None of the numbers in this table were measured. They are the maximum shift of a host atom and gap between filled and empty levels of 10 point defects in crystals that contain sulfur, computed with r2SCAN in the unnamed plane-wave code.

```
crystal      crystal structure                                                                 defect  max. shift of a host atom (Å)  gap between filled and empty levels (eV)
Mg2Cd3Se4S                Imm2                   Se vacancy (next to 3 Cd and 1 Mg), cell of 29 atoms                          0.637                                     2.065
MgZn4Se4S                  R3m                             Se vacancy (site 3 of 4), cell of 29 atoms                          0.635                                     2.070
GaCuSeS                     Cc  S vacancy, +0.75% biaxial strain in the (001) plane, cell of 31 atoms                          0.679                                     0.886
Cd4Hg2Se5S                  Cm                                       S interstitial, cell of 37 atoms                          1.250                                     0.580
Ga4In2SeS5                   –                      Ga vacancy (site 3 of 4), sheet, cell of 35 atoms                          1.167                                     0.000
SiS2                     I-42d                                            S vacancy, cell of 23 atoms                          0.493                                     3.086
MgCdSeS                   Pmm2                                    Mg-on-Cd antisite, cell of 32 atoms                          0.079                                     2.275
Zn3Cd2Te2S3                R3m                              S vacancy (site 2 of 3), cell of 29 atoms                          0.488                                     0.854
ZnS                zinc blende                                            S vacancy, cell of 31 atoms                          0.307                                     2.561
Zn2Cd3Te3S2                R3m                    S vacancy (next to 3 Cd and 1 Zn), cell of 29 atoms                          0.746                                     0.768
```

As a rule of thumb, the gap between filled and empty levels runs against the maximum shift of a host atom here. A crystal whose maximum shift of a host atom is larger mostly has a gap between filled and empty levels that is smaller. One exception is the Se vacancy in Mg2Cd3Se4S. Its maximum shift of a host atom of 0.637 Å is larger than the 0.488 Å of the S vacancy in Zn3Cd2Te2S3, but its gap between filled and empty levels, at 2.065 eV, is larger than that of the S vacancy in Zn3Cd2Te2S3, at 0.854 eV. Likewise, when the S vacancy in SiS2 is compared with the Mg-on-Cd antisite in MgCdSeS, the maximum shift of a host atom is larger for the S vacancy in SiS2 (0.493 Å, against 0.079 Å for the Mg-on-Cd antisite in MgCdSeS), but the gap between filled and empty levels of the S vacancy in SiS2 is larger than that of the Mg-on-Cd antisite in MgCdSeS, with 3.086 eV against 2.275 eV. Although the S vacancy in SiS2 and the S vacancy in Zn3Cd2Te2S3 share almost the same maximum shift of a host atom, 0.493 Å and 0.488 Å, the gap between filled and empty levels of the S vacancy in SiS2 is 3.086 eV and that of the S vacancy in Zn3Cd2Te2S3 is 0.854 eV. The largest maximum shift of a host atom belongs to the S interstitial in Cd4Hg2Se5S (1.250 Å), while the Mg-on-Cd antisite in MgCdSeS has the smallest (0.079 Å).